What follows is a table of 15 crystals that contain niobium. The shear modulus, maximum zone-centre phonon frequency without LO shift, minimum optical phonon frequency and heat capacity at 300 K given for each were calculated in UPET with PET-OMAD-S.

```
crystal	structure	shear modulus (GPa)	max. phonon at Γ, no LO shift (cm⁻¹)	min. optical phonon at Γ (cm⁻¹)	isobaric heat capacity at 300 K (J/(K·mol of atoms))
NbCu3Se4	P-43m	22.09	307.9	73.5	23.7
Ta3Nb	P4/mmm	22.45	191.7	81.0	24.6
Ta3NbC4	P4/mmm	150.42	634.3	91.0	18.7
NbWMo2	Cmmm	85.85	240.7	96.7	23.6
NbNiRuSi2	I-4m2	70.46	552.6	112.1	22.0
NbInO4	P2/c	61.51	778.6	113.5	19.3
Ba2TiNbO6	Fm-3m	103.28	726.2	121.3	20.7
TaNbW2	F-43m	67.29	228.5	145.5	24.0
TiNbMo2	Heusler	35.23	272.7	151.8	23.7
NbP2	C2/m	88.97	396.3	158.1	21.8
Nb2Mo	I4/mmm	53.50	225.2	171.7	23.7
TiNb2C3	Immm	151.81	630.9	174.6	18.5
NbN	I4_1md	184.12	530.7	187.3	19.1
NbRuSi	half-Heusler	37.05	256.2	190.6	23.6
NbCoSb	half-Heusler	47.10	223.3	192.3	24.2
```

The highest heat capacity at 300 K in the table belongs to Ta3Nb (24.6 J/(K·mol of atoms)), the lowest to TiNb2C3 (18.5 J/(K·mol of atoms)). A higher heat capacity at 300 K mostly goes together with a lower maximum zone-centre phonon frequency without LO shift in this table, although some crystals depart from this. NbInO4 is an exception: its heat capacity at 300 K is higher than that of TiNb2C3 (19.3 J/(K·mol of atoms) against 18.5 J/(K·mol of atoms)), yet its maximum zone-centre phonon frequency without LO shift is higher, 778.6 cm⁻¹ against 630.9 cm⁻¹. The comparison of NbCu3Se4 with NbWMo2 likewise runs against the trend. The heat capacity at 300 K of NbCu3Se4 is higher (23.7 J/(K·mol of atoms) versus 23.6 J/(K·mol of atoms)), but its maximum zone-centre phonon frequency without LO shift of 307.9 cm⁻¹ is higher than the 240.7 cm⁻¹ of NbWMo2. In heat capacity at 300 K, NbInO4 and NbN are almost alike, at 19.3 J/(K·mol of atoms) and 19.1 J/(K·mol of atoms). In maximum zone-centre phonon frequency without LO shift they are not: NbInO4 has 778.6 cm⁻¹, NbN has 530.7 cm⁻¹. The 3 crystals that contain molybdenum have a mean heat capacity at 300 K of 23.7 J/(K·mol of atoms), the others one of 21.7 J/(K·mol of atoms).